We calculate the band gaps of 8 crystals that contain indium with M06-SX, using VASP 6.6.1, and collect the results in the table below. We take the structures from an earlier relaxation with r2SCAN. The formula gives the mean atomic mass, so no calculation enters it.

```
crystal              mean atomic mass (u)  band gap (eV)
Be2InCuS4 (I-42m)                    40.6           3.19
NbInO4 (I-4m2)                       45.3           3.93
La2AlInO6 (R-3)                      51.6           6.50
LaInO3 (R-3c)                        60.3           4.93
InCu3 (Cu3Au type)                   76.4           0.00
In3AgSe2N2 (P-4m2)                   79.8           0.00
In3AgAs2Se2 (P-4m2)                  95.0           0.66
InPd3 (Cu3Au type)                  108.5           0.00
```

Crystals with a higher mean atomic mass mostly have a smaller band gap. One departure is seen for La2AlInO6, whose mean atomic mass of 51.6 u is higher than the 40.6 u of Be2InCuS4, while its band gap of 6.50 eV is larger than the 3.19 eV of Be2InCuS4. For the 3 crystals that contain oxygen, the mean band gap is 5.12 eV. For all others it is 0.77 eV.